# Results for lithium-doped crystals: distance to the site's neighbours and substitution energy

Values of distance to the site's neighbours and substitution energy were calculated for 6 lithium-doped crystals using SevenNet-l3i5+D3(BJ) in SevenNet 0.13.0 and are tabulated here.

| crystal | crystal structure | defect | mean distance to neighbours (Å) | substitution energy (eV) |
|---|---|---|---|---|
| Sb2Te3 | R-3m | Li-doped, cell of 35 atoms | 2.959 | −1.1 |
| KMgAs | Pmmn | Li-doped, −3% biaxial strain in the (100) plane, cell of 24 atoms | 2.710 | 0.2 |
| ZnCd2Te3 | P3m1 | Li-doped, cell of 24 atoms | 2.693 | −0.7 |
| HgCdTe2 | R3m | Li-doped, cell of 28 atoms | 2.664 | −1.3 |
| GaAgTe2 | I-42d | Li-doped, cell of 32 atoms | 2.571 | −0.3 |
| Na2O | antifluorite | Li-doped, cell of 48 atoms | 2.251 | −0.4 |

Knowing the substitution energy of a crystal here says little about its distance to the site's neighbours. Li-doped Sb2Te3 shows the largest distance to the site's neighbours in the table (2.959 Å). The smallest distance to the site's neighbours belongs to Li-doped Na2O (2.251 Å).